# Computed Young's modulus and density for crystals of space group Cmm2

We calculated the Young's modulus and density of 14 crystals of space group Cmm2 with PET-OMAD-S, running the calculations in UPET. The table gathers the results.

```
crystal         Young's modulus (GPa)  density (g/cm³)
Si4GeSn3                           76            4.446
YNb5VSn6                          181            8.264
TiVW2S8                           120            5.602
Al3GaSb2As2                        81            4.372
CaLaBi                             34            6.529
Sc3Al3Ga2N8                       178            4.033
TaNbMo2                           169           11.798
Sc2Al3In3N8                       157            4.953
Ti4PdPt3Si2Sn2                    163            9.081
Si3Ge2SnC2                        123            4.754
Si3Ge2PbC2                        119            5.668
TaNb2WO8                          268            8.123
AlGa3Bi2As2                        64            6.185
ZnCd3Te2Se2                        44            5.737
```

The highest density belongs to TaNbMo2 (11.798 g/cm³), the lowest to Sc3Al3Ga2N8 (4.033 g/cm³). For density and Young's modulus, this table shows no clear relation. Group the crystals by whether they contain niobium. The 3 that do have a mean density of 9.395 g/cm³, the others one of 5.578 g/cm³.

Keep in mind that such calculations cannot show whether every one of these crystals can be made, and some are known only on paper.